## Point defects in crystals that contain antimony, with calculated substitution energy and distance to the site's neighbours

Calculations with MACE-MPA-0+D3(BJ) in MACE 0.3.16 gave the substitution energy and distance to the site's neighbours of 13 point defects in crystals that contain antimony, which are collected in the table.

| crystal | crystal structure | defect | substitution energy (eV) | mean distance to neighbours (Å) |
|---|---|---|---|---|
| YPtSb | half-Heusler | Zr-doped, cell of 24 atoms | 0.600 | 2.70 |
| SbSI | Pnma | Te-doped, cell of 24 atoms | 1.396 | 2.95 |
| InSb | zinc blende | Na-doped, cell of 32 atoms | 0.411 | 2.85 |
| Sc2BiSbTe2Se4 | P1 | P-doped, cell of 30 atoms | 0.659 | 2.65 |
| Sb4Te5Se | R-3m | Zn-doped, cell of 30 atoms | 0.052 | 2.83 |
| Bi2Sb2Te5S | Cm | Mg-doped, cell of 30 atoms | -1.138 | 2.97 |
| AlGa2SbP2 | P3m1 | Sn-doped, cell of 24 atoms | 1.345 | 2.58 |
| Bi3SbTe5Se | R3m | As-doped, cell of 40 atoms | 0.997 | 2.86 |
| Sb2TeSe2 | R3m | Cl-doped, +2% biaxial strain in the (0001) plane, cell of 35 atoms | -0.786 | 2.93 |
| Sb2Te2Se | R-3m | S-doped, cell of 65 atoms | -0.007 | 2.94 |
| SbPO4 | P2_1/m | Si-doped, cell of 24 atoms | -0.026 | 1.64 |
| Sb2Se3 | Pnma | As-doped, cell of 40 atoms | 0.916 | 2.72 |
| Sb2SeSI2 | P2_1/m | Ti-doped, cell of 24 atoms | -1.647 | 2.37 |

In this table the substitution energy and the distance to the site's neighbours show no clear relation. The 3 crystals that contain sulfur have a mean substitution energy of -0.463 eV. The others have a mean of 0.416 eV. Of all entries, Te-doped SbSI has the highest substitution energy (1.396 eV) and Ti-doped Sb2SeSI2 the lowest (-1.647 eV). The defects are neutral, and their energies refer to atoms exchanged with the pure elements.